### Calculated distance to the site's neighbours and change in volume per atom of point defects in crystals that contain chlorine

Below are the distance to the site's neighbours and change in volume per atom for 9 point defects in crystals that contain chlorine. I obtained every value from PET-OMat-S+D3(BJ) calculations run in UPET.

```
crystal	crystal structure	defect	mean distance to neighbours (Å)	change in volume (%)
CuCl2	C2/m	25% Au	2.36	5.337
ZrHfCl8	P2	Te-doped, cell of 30 atoms	2.92	1.945
RbCl	Cmmm	25% Ba, −1.2% biaxial strain in the (110) plane	3.37	-0.034
CuBiSCl2	Cmcm	16.7% Zr	2.66	-1.432
Li5PS4Cl2	Amm2	6.25% Bi	2.58	2.734
CsNiCl3	P6_3/mmc	16.7% Cu	2.46	0.490
BaCl2	Pnma	12.5% Te	3.70	7.594
NbCl4	C2/m	Te-doped, cell of 30 atoms	2.69	1.044
MgCl2	P4_2/mnm	S-doped, −1% biaxial strain in the (001) plane, cell of 24 atoms	2.50	0.387
```

The change in volume per atom ranges from -1.432 % for CuBiSCl2 with 16.7% Zr to 7.594 % for BaCl2 with 12.5% Te. In this table, the distance to the site's neighbours and the change in volume per atom show no clear connection.